## Calculated mean nearest-neighbour distance, minimum optical phonon frequency and maximum zone-centre phonon frequency without LO shift for crystals that contain bromine

What this table holds is the mean nearest-neighbour distance, minimum optical phonon frequency and maximum zone-centre phonon frequency without LO shift of 9 crystals that contain bromine. None of it is measured: every value comes from HSE06 calculations run in the unnamed code.

```
crystal    structure  mean nearest-neighbour distance (Å)  min. optical phonon at Γ (cm⁻¹)  max. phonon at Γ, no LO shift (cm⁻¹)
CsBaBr3         Pnma                                 3.31                            16.17                                 143.0
CsPbBr3         Pnma                                 3.13                            17.04                                 145.6
CsSrBr3         Pnma                                 3.16                            16.26                                 175.6
CsSnBr3         Pnma                                 3.05                           −48.32                                 181.9
CsGeBr3         Pnma                                 2.90                           −84.74                                 209.1
InBi2BrO4     P4/mmm                                 2.38                            28.45                                 566.2
InSb2BrO4     P4/mmm                                 2.32                            52.96                                 581.5
Ca2AuBrO2       R-3m                                 2.28                            68.55                                 609.4
InP2BrO4      P4/mmm                                 2.12                          −466.06                                 641.2
```

If you sort by mean nearest-neighbour distance, the maximum zone-centre phonon frequencies without LO shift tend to drop as you go, so a larger mean nearest-neighbour distance mostly goes with a lower maximum zone-centre phonon frequency without LO shift. The tendency does not hold for every pair. CsSrBr3 has the larger mean nearest-neighbour distance (3.16 Å against 3.13 Å for CsPbBr3), yet its maximum zone-centre phonon frequency without LO shift of 175.6 cm⁻¹ is higher than that of CsPbBr3, at 145.6 cm⁻¹. Of all the crystals here, the mean nearest-neighbour distance is largest for CsBaBr3 (3.31 Å) and smallest for InP2BrO4 (2.12 Å). If you see a minus sign in front of a phonon frequency here, read it as an imaginary frequency. That means the structure, as it stands, is not stable.